**Crystals of space group Pmm2: transverse speed of sound and electron–phonon coupling constant**

We tabulate the transverse speed of sound and electron–phonon coupling constant for 13 crystals of space group Pmm2. Every entry was calculated. The method is PBEsol, and the program is the unnamed code.

```
crystal,transverse speed of sound (km/s),electron–phonon coupling λ
Al2CuAg,2.53,0.30
Ti2VWSi4,2.81,0.59
PtIrWMo,3.20,0.30
TaWMo2As4,3.20,0.31
VWSiC,3.30,0.84
PtRhMo2,3.47,0.32
Mo2SiC,3.54,0.52
HfTi2TaN4,3.92,0.45
TaWMo2N4,4.02,0.92
TaMoN2,4.08,0.50
HfTi2MoN4,4.28,0.42
ZrHfTi2N4,4.31,0.32
TiNb3N4,5.05,0.36
```

A similar transverse speed of sound does not mean a similar electron–phonon coupling constant. TaWMo2N4 and TaMoN2 show this. Their transverse speeds of sound are 4.02 km/s and 4.08 km/s, their electron–phonon coupling constants 0.92 and 0.50. No clear link between the transverse speed of sound and the electron–phonon coupling constant appears in this table. Among the crystals here, 3 contain silicon. For these, the electron–phonon coupling constant averages 0.65. For all others it averages 0.42.